Table of minimum direct gap, maximum zone-centre phonon frequency without LO shift, static permittivity and minimum optical phonon frequency for crystals of space group R3m

We calculated minimum direct gap, maximum zone-centre phonon frequency without LO shift, static permittivity and minimum optical phonon frequency for 10 crystals of space group R3m. The method was r2SCAN. The program was the unnamed code. The results are listed below.

| crystal | minimum direct gap (eV) | max. phonon at Γ, no LO shift (cm⁻¹) | static relative permittivity | min. optical phonon at Γ (cm⁻¹) |
|---|---|---|---|---|
| CuCSN | 2.8 | 2200.28 | 5 | 119 |
| B4AsP3 | 3.0 | 807.06 | 9 | 144 |
| ZnAlGaO4 | 2.5 | 751.40 | 13 | 107 |
| ScZnGaO4 | 2.9 | 665.04 | 14 | 105 |
| InGaZnO4 | 1.8 | 648.14 | 11 | 90 |
| MgZnO2 | 2.0 | 630.33 | 7 | 75 |
| Al4AsP3 | 2.6 | 465.18 | 10 | 75 |
| MgZnS2 | 3.0 | 395.14 | 7 | 59 |
| Ga4AsP3 | 1.7 | 381.88 | 12 | 60 |
| MgZnSe2 | 2.2 | 328.77 | 8 | 42 |

The static permittivity ranges from 5 for CuCSN to 14 for ScZnGaO4. The minimum direct gap does not follow the static permittivity in any clear way here. The 4 crystals that contain gallium have a mean static permittivity of 12. The others have a mean of 8.

Whether all of these crystals can be made is not shown by these calculations. Some have never been made.